### Crystals of two elements: density and volume per atom

For 9 crystals of two elements, the density and volume per atom were calculated with PBEsol+SOC using VASP 6.6.1, and the results are given below. The mean atomic mass is not a calculated result but follows from the formula.

| crystal | structure | density (g/cm³) | volume per atom (Å³) | mean atomic mass (u) |
|---|---|---|---|---|
| Li2Se | antifluorite | 2.936 | 17.5 | 31 |
| KI | rock salt | 3.208 | 43.0 | 83 |
| K2Ir | antifluorite | 4.119 | 36.3 | 90 |
| SnS2 | CdI2 type | 4.330 | 23.4 | 61 |
| SrO | rock salt | 5.090 | 16.9 | 52 |
| PbI2 | CdI2 type | 6.056 | 42.1 | 154 |
| CdS | rock salt | 6.067 | 19.8 | 72 |
| ScGa3 | Cu3Au type | 6.371 | 16.6 | 64 |
| TlBr | CsCl type | 7.870 | 30.0 | 142 |

Of all entries, KI has the largest volume per atom (43.0 Å³) and ScGa3 the smallest (16.6 Å³). Across the table, the mean atomic mass tends to be higher in crystals whose volume per atom is larger. Li2Se departs from this pattern relative to ScGa3. Its volume per atom is larger, 17.5 Å³ against 16.6 Å³, while its mean atomic mass is lower, 31 u against 64 u. KI compared with TlBr gives a second exception. Its volume per atom is larger (43.0 Å³ against 30.0 Å³), and its mean atomic mass is nevertheless lower (83 u against 142 u).